The table lists the maximum atomic spin moment, mean nearest-neighbour distance and density of 18 crystals that contain yttrium. All values were calculated with r2SCAN in VASP.

| crystal | structure | max. spin moment of an atom (μB) | mean nearest-neighbour distance (Å) | density (g/cm³) |
|---|---|---|---|---|
| YCo2 | cubic Laves | 1.40 | 2.68 | 7.451 |
| YInCo2 | Pmma | 1.85 | 2.60 | 7.355 |
| YNi3 | R-3m | 0.35 | 2.53 | 7.788 |
| YCo3 | R-3m | 1.77 | 2.50 | 7.530 |
| YCo5 | P6/mmm | 1.78 | 2.49 | 7.731 |
| Y5Mo2O12 | C2/m | 0.33 | 2.11 | 5.492 |
| SrYFe2O5 | P4/mmm | 3.79 | 2.10 | 5.532 |
| Y3TiO6 | P-62m | 0.67 | 2.06 | 3.985 |
| Y3VO6 | P-62m | 1.78 | 2.06 | 4.052 |
| Y3CrO6 | P-62m | 2.77 | 2.05 | 4.070 |
| Y3CoO6 | P-62m | 2.96 | 2.04 | 4.164 |
| YCrO3 | Pnma | 2.82 | 2.04 | 5.708 |
| Y2NiO4 | I4/mmm | 1.64 | 2.03 | 5.964 |
| Y2TiAlO6 | P4/mmm | 0.59 | 2.02 | 5.359 |
| YFeO3 | P6_3/mmc | 4.12 | 2.01 | 5.063 |
| YSc2TiO6 | R32 | 0.87 | 2.01 | 4.373 |
| NaY2FeO6 | R-3 | 2.60 | 1.96 | 5.034 |
| YTiAl2O6 | R3 | 0.81 | 1.95 | 4.634 |

The mean nearest-neighbour distance does not follow the maximum atomic spin moment in any clear way here. The largest maximum atomic spin moment in the table belongs to YFeO3 (4.12 μB). The smallest maximum atomic spin moment belongs to Y5Mo2O12 (0.33 μB). The mean maximum atomic spin moment is 3.50 μB among the 3 crystals that contain iron and 1.49 μB among the remaining ones.